# Effective hole mass and minimum direct gap of crystals that contain oxygen

The table below gives effective hole mass and minimum direct gap for 8 crystals that contain oxygen. All values were obtained from MS2 calculations carried out in VASP. All structures used here were relaxed beforehand with PBEsol.

```
crystal	structure	hole mass (mₑ)	minimum direct gap (eV)
BaCu4PbO4	I-4m2	2.16	1.571
Li2NbBiO6	R-3	1.95	1.970
VAlO4	I4_1/a	1.52	2.262
TlTcO4	I4_1/a	1.08	2.315
Zr3GeO8	C2/m	2.04	2.585
ScTaO4	P-4m2	1.22	3.054
TiSiSn2O8	P3m1	3.17	3.411
Si3GeO8	C2/m	1.26	4.468
```

The effective hole mass ranges from 1.08 mₑ for TlTcO4 to 3.17 mₑ for TiSiSn2O8. The data give no clear sign that the effective hole mass depends on the minimum direct gap.